# Crystals that contain lanthanum: calculated formation energy, minimum optical phonon frequency, elastic constant C44 and maximum zone-centre phonon frequency without LO shift

In the table, calculated values of the formation energy, minimum optical phonon frequency, elastic constant C44 and maximum zone-centre phonon frequency without LO shift are given for 13 crystals that contain lanthanum. The calculations were performed with UPET at the PET-OMAD-S level.

| crystal | formation energy (eV/atom) | min. optical phonon at Γ (cm⁻¹) | C44 (GPa) | max. phonon at Γ, no LO shift (cm⁻¹) |
|---|---|---|---|---|
| LaYS3 (P3m1) | -1.998 | 80.3 | 37.8 | 275.7 |
| LaMg3Si2 (P6/mmm) | -0.183 | 18.2 | 34.9 | 361.4 |
| LaScP (I4/mmm) | -1.063 | 108.7 | 24.1 | 325.4 |
| LaSc2S4I (P4/mmm) | -1.727 | 18.6 | 6.2 | 302.6 |
| LaB2C2 (P4/mbm) | -0.347 | 105.4 | 76.4 | 1285.0 |
| RbLaCl4 (R-3m) | -2.057 | 74.8 | 22.4 | 215.3 |
| LaAu3 (P4/mmm) | -0.397 | -37.3 | 18.5 | 120.3 |
| LaCl3 (P6_3/m) | -2.008 | 62.5 | 14.7 | 210.9 |
| LaSc2N3 (P-3m1) | -1.650 | 48.7 | 97.1 | 590.7 |
| LaRh2Si2 (I4/mmm) | -1.114 | 118.0 | 92.8 | 351.2 |
| KLaSn2Te6 (P4/mmm) | -0.492 | -56.3 | 0.1 | 141.5 |
| LaAgSb2 (P4/nmm) | -0.743 | 47.8 | 25.4 | 151.2 |
| LaHfN2 (R-3m) | -1.625 | 80.0 | 107.0 | 546.4 |

Among the crystals listed, the elastic constant C44 is highest for LaHfN2, at 107.0 GPa, and lowest for KLaSn2Te6, at 0.1 GPa. The maximum zone-centre phonon frequency without LO shift and the elastic constant C44 are found to rise together in most cases. Not every pair fits. For LaSc2S4I the maximum zone-centre phonon frequency without LO shift is 302.6 cm⁻¹ and the elastic constant C44 is 6.2 GPa. For LaAgSb2 they are 151.2 cm⁻¹ and 25.4 GPa. The elastic constant C44 of LaSc2S4I is lower, although its maximum zone-centre phonon frequency without LO shift is higher. Negative entries in the phonon frequency table denote imaginary frequencies. Their presence indicates that the structure is unstable in the form considered.